**Values of band gap and effective hole mass for crystals of space group Cmc2_1**

Calculated band gap and effective hole mass are given here for 9 crystals of space group Cmc2_1. The method is r2SCAN, and the program is GPAW.

```
crystal	band gap (eV)	hole mass (mₑ)
Cd3TeSe2	0.7	0.26
RbKTe3	0.8	0.91
MgCd3O4	0.9	0.62
MgZnCd2O4	1.0	0.67
RbKSe3	1.0	1.89
B3AsP2	1.2	0.32
BaSrCdP2	1.2	0.37
MgZn3O4	1.8	0.84
Zn2CdS3	2.3	0.46
```

Across this table, knowing the effective hole mass of a crystal says little about its band gap. In the table, 3 crystals contain zinc. Their mean band gap is 1.7 eV, against 1.0 eV for the rest.